The table lists density, elastic constant C44 and lattice parameter a for 11 crystals with the rock-salt structure. All values were calculated at the rev-vdW-DF2 level with CP2K 2026.2.

```
crystal  density (g/cm³)  C44 (GPa)  a (Å)
ScN                4.310        169   4.50
CaO                3.325         78   4.82
AlN                4.050        316   4.07
InN                8.144        116   4.72
RbH                2.691          8   5.98
CaTe               4.333         19   6.36
PbTe               7.728         14   6.60
RbF                3.810         10   5.67
SrTe               4.778         15   6.69
ZrN                7.198        120   4.60
CsH                3.463          6   6.36
```

Of all entries, AlN has the highest elastic constant C44, 316 GPa. CsH has the lowest one, 6 GPa. Where the lattice parameter a is larger, the elastic constant C44 is usually lower. An example against the trend: SrTe has a lattice parameter a of 6.69 Å, RbH one of 5.98 Å. The elastic constant C44 of SrTe is 15 GPa, which is higher than 8 GPa for RbH. Among the entries, 4 contain nitrogen. Their elastic constant C44 averages 180 GPa, while the other crystals average 21 GPa.